### Crystals that contain lithium compared by electronic permittivity and shear modulus

Each row of the table is one of 12 crystals that contain lithium, and the columns give the electronic permittivity and shear modulus. These values were obtained by calculation with PBE in VASP.

| crystal | structure | electronic relative permittivity | shear modulus (GPa) |
|---|---|---|---|
| K2Li2HfTiN4 | I-42m | 5.3 | 25 |
| KNaLi2Se2 | P4mm | 4.3 | 14 |
| Li8Se3S | Pm-3m | 4.2 | 28 |
| KLi2AgF4 | I-4 | 2.3 | 12 |
| Li2TaSbO6 | R-3 | 4.7 | 103 |
| Li2SnF6 | P-31m | 2.2 | 34 |
| Na3LiH4 | Pm-3m | 3.3 | 22 |
| Li2NbBiO6 | R-3 | 7.0 | 74 |
| Li6MoO6 | R-3 | 4.1 | 49 |
| Li4SiO4 | Cmcm | 2.7 | 56 |
| Li2NbBiO6 | R3 | 5.6 | 20 |
| NaLiNb2O6 | R3 | 5.1 | 35 |

Knowing the electronic permittivity of a crystal in this table tells you little about its shear modulus.